The table lists the lattice parameter c and mean nearest-neighbour distance of 11 crystals of the NiAs type that contain phosphorus, calculated with PET-MAD-S 1.6 in UPET 0.3.1. Unlike the other columns, the mean atomic mass follows directly from the formula.

```
crystal  c (Å)  mean nearest-neighbour distance (Å)  mean atomic mass (u)
CrP      5.984                               2.3116                    41
BP       5.073                               2.1730                    21
HfP      6.668                               2.6387                   105
GaP      6.048                               2.5717                    50
VP       6.134                               2.3847                    41
WP       6.404                               2.4601                   107
TaP      6.654                               2.5256                   106
MoP      6.462                               2.4534                    63
InP      6.553                               2.7653                    73
NbP      6.688                               2.5426                    62
AlP      5.727                               2.5218                    29
```

The lattice parameter c peaks at 6.688 Å for NbP and bottoms out at 5.073 Å for BP. Crystals with a larger lattice parameter c mostly have a higher mean atomic mass as well. Compare NbP with WP: NbP has the larger lattice parameter c (6.688 Å versus 6.404 Å) but the lower mean atomic mass (62 u versus 107 u). Compare TaP and NbP: similar lattice parameters c (6.654 Å, 6.688 Å), clearly different mean atomic masses (106 u, 62 u).